For 9 crystals of three elements, the table gives the Debye temperature, minimum optical phonon frequency and density as obtained from PBEsol calculations carried out with VASP.

```
crystal  structure  elastic Debye temperature (K)  min. optical phonon at Γ (cm⁻¹)  density (g/cm³)
OsAsS       P2_1/c                            455                              131           10.145
TaPdSi        Pnma                            374                               84           11.835
Lu3PbC       Pm-3m                            290                               87           11.764
In4NiAg     P4/mmm                            223                               73            8.188
KGaS2        I-42d                            223                               66            2.903
Mg3Te2S       P3m1                            212                               31            3.386
CuAgS         Cmcm                            211                               33            6.395
LuTlSe2       R-3m                            201                               43            8.314
YTlTe2        R-3m                            182                               47            6.909
```

There is a general tendency in the table for the Debye temperature to be higher when the minimum optical phonon frequency is higher. The trend does not hold for YTlTe2 and Mg3Te2S. With 47 cm⁻¹, YTlTe2 has the higher minimum optical phonon frequency (against 31 cm⁻¹ for Mg3Te2S), but its Debye temperature is lower: 182 K against 212 K. The Debye temperature ranges from 182 K for YTlTe2 to 455 K for OsAsS.